The table below lists the shear modulus, elastic constant C11 and density of 16 crystals that contain platinum, as I calculated them with SevenNet-l3i5 in SevenNet.

```
crystal      structure  shear modulus (GPa)  C11 (GPa)  density (g/cm³)
Fe2Pd3Pt3         P4mm                   69     303.20             14.2
Al2Pt9Ge         P-3m1                   62     306.77             17.1
Cd2AuPtGe2        R-3m                    7      75.18              9.6
MnPt3       Cu3Au type                   84     293.21             17.5
AuPt7            Fm-3m                   50     267.92             20.3
MnCoPd3Pt3       P-4m2                   75     263.34             14.1
CoNiPt2          I-4m2                   75     281.46             15.6
FePt5            P-3m1                   68     363.10             19.2
Co3PtSi3Ge          R3                   45     270.83              9.0
NiPt2Sn         P4/mmm                   51     238.44             15.0
Al3NiPtRu         P4mm                   40     220.85              8.9
CoPtSi        P6_3/mmc                   54     361.24             12.4
CoPtSi4         P4/mmm                   35     226.00              7.1
Nb2CuPt         P4/mmm                   32     190.14             11.4
Co3PtSi4            R3                   48     303.17              8.5
PdPt2Si3          P4mm                   22     178.41             10.9
```

- Crystals with a higher shear modulus mostly have a higher density as well.
- One deviation concerns MnCoPd3Pt3 and AuPt7: with 75 GPa against 50 GPa, MnCoPd3Pt3 has the higher shear modulus, yet its density, 14.1 g/cm³, is lower than the 20.3 g/cm³ of AuPt7.
- With a shear modulus of 50 GPa for AuPt7 and 51 GPa for NiPt2Sn, the two are close in shear modulus. Their density, however, is 20.3 g/cm³ and 15.0 g/cm³.